## Minimum direct gap, effective hole mass, mean nearest-neighbour distance and density of crystals of four elements

We calculated the minimum direct gap, effective hole mass, mean nearest-neighbour distance and density of 11 crystals of four elements with r2SCAN, using VASP 6.6.1, and collected the results in the table.

```
crystal     structure  minimum direct gap (eV)  hole mass (mₑ)  mean nearest-neighbour distance (Å)  density (g/cm³)
HfSi2GeO8        C2/m                      4.1           1.481                                 1.82            6.486
La2YAl3O9       P-3m1                      4.0           0.857                                 2.03            6.205
Pb2CBr2O3      P4/mbm                      3.2           0.869                                 2.03            6.578
Zr2SiGeO8        Imm2                      3.0           1.750                                 1.86            5.303
GaInSeS        Pmn2_1                      2.0           0.687                                 2.44            5.024
Li4Nb4SO7          Cm                      1.7           0.726                                 2.10            5.435
InAu2BiO4       P-3m1                      1.7           1.590                                 2.10            9.825
Al2In6AsP7       P3m1                      1.4           0.269                                 2.49            4.356
Sc3Al2InN6       Pmm2                      1.4           0.466                                 2.13            5.026
Cs2TiI3Br3        R3m                      1.2           0.791                                 2.93            4.299
Zn2SiGeAs4         Pc                      1.1           0.183                                 2.39            5.005
```

Crystals with a larger effective hole mass mostly have a smaller mean nearest-neighbour distance. One pair that goes against it is Cs2TiI3Br3 (effective hole mass 0.791 mₑ, mean nearest-neighbour distance 2.93 Å) and Sc3Al2InN6 (effective hole mass 0.466 mₑ, mean nearest-neighbour distance 2.13 Å). Cs2TiI3Br3 has the larger effective hole mass, yet its mean nearest-neighbour distance is larger. Zr2SiGeO8 has the largest effective hole mass, 1.750 mₑ, and Zn2SiGeAs4 the smallest, 0.183 mₑ. The 6 crystals that contain oxygen have a mean effective hole mass of 1.212 mₑ, the others one of 0.479 mₑ.